# Calculated distance to the site's neighbours and maximum gap near the Fermi level of point defects in crystals that contain gallium

The table lists the distance to the site's neighbours and maximum gap near the Fermi level of 14 point defects in crystals that contain gallium, as calculated with PBE in VASP 6.6.1.

```
crystal      crystal structure                                                             defect  mean distance to neighbours (Å)  max. gap near the Fermi level (eV)
AlGaO3                     R3c                                         Zn-doped, cell of 40 atoms                            2.096                                3.45
Al2Ga2SiO8                C2/m                                         Sn-doped, cell of 26 atoms                            2.044                                1.92
GaAlP2                   P-4m2                                         Zn-doped, cell of 32 atoms                            2.374                                1.59
ZnAlGaO4                   R3m                                                            6.25% N                            1.827                                1.32
GaAlN2                    P3m1                                                            12.5% C                            2.027                                1.16
GaInO3                     R32                                                           12.5% Ge                            1.985                                1.15
Al2Ga3As2P3                 Cm                                                           11.1% Hg                            2.602                                1.12
GaP                   wurtzite                                         Ge-doped, cell of 36 atoms                            2.424                                1.04
Al3Ga2InN6                  Cm                                         Pb-doped, cell of 24 atoms                            2.227                                0.94
AlGa3As2P2                  Pm                  8.33% Si, +1.6% biaxial strain in the (001) plane                            2.357                                0.85
AlGaSbP             I2_12_12_1                                                           12.5% Ge                            2.483                                0.36
Ga3AlAs4                  Amm2                                         Si-doped, cell of 32 atoms                            2.439                                0.35
GaInAsP                   Pmm2  Zn-doped, −1% biaxial strain in the (100) plane, cell of 32 atoms                            2.442                                0.30
Ga4As3P                   Amm2                                         Se-doped, cell of 32 atoms                            2.601                                0.24
```

The distance to the site's neighbours ranges from 1.827 Å for ZnAlGaO4 with 6.25% N to 2.602 Å for Al2Ga3As2P3 with 11.1% Hg. Where the distance to the site's neighbours is larger, the maximum gap near the Fermi level is mostly smaller. An exception is found in Al2Ga3As2P3 with 11.1% Hg and Si-doped Ga3AlAs4: the distance to the site's neighbours of Al2Ga3As2P3 with 11.1% Hg is larger (2.602 Å against 2.439 Å), yet its maximum gap near the Fermi level is larger (1.12 eV against 0.35 eV). The 4 crystals that contain oxygen have a mean distance to the site's neighbours of 1.988 Å. For the others, the mean is 2.398 Å.